The following table gives the maximum atomic spin moment and density of states near the Fermi level for 7 point defects in crystals that contain iron. The values are results of r2SCAN+rVV10 calculations run in VASP 6.6.1. Structural relaxation had been performed separately, with PBEsol, before the values reported here were computed.

| crystal | crystal structure | defect | max. spin moment of an atom (μB) | DOS within 0.4 eV of the Fermi level (states/eV per atom) |
|---|---|---|---|---|
| FeRu2Sn | Heusler | Ru vacancy, cell of 31 atoms | 3.278 | 0.48 |
| AlFe3Co2 | P4/mmm | C interstitial, cell of 25 atoms | 2.901 | 0.57 |
| NaFeAs | P4/nmm | Na-on-As antisite, cell of 24 atoms | 2.855 | 0.57 |
| Fe3Pt | Cu3Au type | 16.7% Mn | 3.643 | 0.72 |
| Fe | bcc | Fe vacancy, cell of 31 atoms | 2.712 | 0.73 |
| FeNiPd2 | P2/m | Ni-on-Pd antisite (next to 2 Fe, 4 Ni and 6 Pd), cell of 32 atoms | 3.285 | 0.80 |
| Zr2Fe | I4/mcm | Fe-on-Zr antisite, cell of 24 atoms | 2.832 | 1.00 |

The crystals Fe3Pt with 16.7% Mn and the Fe vacancy in Fe mark the two ends of the range in maximum atomic spin moment, with 3.643 μB and 2.712 μB, respectively. The density of states near the Fermi level and the maximum atomic spin moment do not appear to be related in any systematic way for these crystals. A similar density of states near the Fermi level does not imply a similar maximum atomic spin moment. For Fe3Pt with 16.7% Mn and the Fe vacancy in Fe, the density of states near the Fermi level is 0.72 states/eV per atom and 0.73 states/eV per atom, respectively, while the maximum atomic spin moment is 3.643 μB and 2.712 μB.